Band gap, electron affinity and ionisation energy of films with (11-20) faces that contain sulfur, calculated values

Calculated band gap, electron affinity and ionisation energy of 12 films with (11-20) faces that contain sulfur are collected in the table. All values were obtained with HSE06@PBE in GPAW. The crystal structures had been relaxed with r2SCAN before these calculations.

```
crystal          crystal structure    film  band gap (eV)  electron affinity (eV)  ionisation energy (eV)
HgPbS2(11-20)                  R3m   8.2 Å           2.17                    3.57                     5.7
MgBeHgS3(11-20)               P3m1   5.8 Å           3.09                    3.41                     6.5
Zn2BeS3(11-20)                P3m1   3.7 Å           4.57                    2.63                     7.2
KBiS2(11-20)                  R-3m   6.2 Å           1.37                    3.26                     4.6
Ca3SeS2(11-20)               P-6m2   6.0 Å           2.70                    2.26                     5.0
MgCdS2(11-20)                 P3m1  10.2 Å           3.32                    3.57                     6.9
CdPbSeS(11-20)                 R3m   4.0 Å           2.50                    3.15                     5.7
ZnS(11-20)                wurtzite   5.8 Å           3.92                    3.12                     7.0
Zn3SeS2(11-20)                P3m1   3.9 Å           3.83                    2.97                     6.8
PbS(11-20)                  P6_3mc   6.2 Å           1.77                    3.71                     5.5
MgS2(11-20)                   R-3m   3.9 Å           2.78                    3.55                     6.3
Mg4Se3S(11-20)               P-6m2   6.7 Å           3.20                    2.91                     6.1
```

The band gap mostly increases together with the ionisation energy. The trend does not hold for HgPbS2(11-20) and Ca3SeS2(11-20). Although the ionisation energy of HgPbS2(11-20) is higher (5.7 eV compared with 5.0 eV), its band gap is smaller, at 2.17 eV against 2.70 eV. Values of the band gap lie between 1.37 eV, for KBiS2(11-20), and 4.57 eV, for Zn2BeS3(11-20).